# Calculated work function and density of states near the Fermi level of films with (100) faces

We begin with a table of 6 films with (100) faces. It shows the work function and density of states near the Fermi level of each crystal, calculated in SIESTA with PW91. Before these calculations were made, the structures were relaxed with LDA.

| crystal | crystal structure | film | work function (eV) | DOS within 0.2 eV of the Fermi level (states/eV per atom) |
|---|---|---|---|---|
| La3Sn7(100) | Cmmm | 6.8 Å | 3.5 | 0.596 |
| Si2Ge3C(100) | Imm2 | 5.5 Å | 4.8 | 0.381 |
| TiTaSi4(100) | Pmma | 3.6 Å | 4.3 | 0.688 |
| NiPtSiGe(100) | P2_1 | 10.8 Å | 4.7 | 0.389 |
| Zr6CN5(100) | C2/m | 9.7 Å | 2.2 | 0.328 |
| NiCu4(100) | C2/m | 7.1 Å | 4.5 | 0.514 |

In this table, density of states near the Fermi level and work function show no clear relation to each other. Of the crystals in the table, TiTaSi4(100) has the highest density of states near the Fermi level, 0.688 states/eV per atom, and Zr6CN5(100) has the lowest, 0.328 states/eV per atom.